Crystals that contain caesium: volume per atom, density and band gap

For 10 crystals that contain caesium, we calculated the volume per atom, density and band gap with PBEsol, using CP2K. The results are collected in the table that follows. The mean atomic mass was not computed in the calculations but derived from the formula.

| crystal | structure | volume per atom (Å³) | density (g/cm³) | band gap (eV) | mean atomic mass (u) |
|---|---|---|---|---|---|
| CsSnIBrCl | Pmmm | 41.124 | 4.0 | 0.3 | 98.77 |
| CsRbAl2Cl6 | F-43m | 27.637 | 2.9 | 1.7 | 48.50 |
| CsRbAg2F6 | I422 | 16.945 | 5.4 | 0.0 | 54.81 |
| Cs2O | Pnma | 31.230 | 5.0 | 1.4 | 93.94 |
| CsCdBr3 | cubic perovskite | 33.788 | 4.8 | 0.6 | 97.01 |
| Cs4Au7Sn2 | R-3m | 31.416 | 8.7 | 0.0 | 165.22 |
| CsPH2O4 | P2_1/m | 14.642 | 3.3 | 5.2 | 28.74 |
| CsHgBr3 | cubic perovskite | 34.671 | 5.5 | 0.0 | 114.64 |
| Cs2NaAlCl6 | Fm-3m | 26.942 | 3.3 | 3.9 | 52.85 |
| CsReO4 | I4_1/amd | 21.448 | 4.9 | 4.5 | 63.85 |

As a rule of thumb, the mean atomic mass follows the volume per atom here. A crystal whose volume per atom is larger mostly has a mean atomic mass that is higher. One exception is CsSnIBrCl. Its volume per atom of 41.124 Å³ is larger than the 31.416 Å³ of Cs4Au7Sn2, but its mean atomic mass, at 98.77 u, is lower than that of Cs4Au7Sn2, at 165.22 u.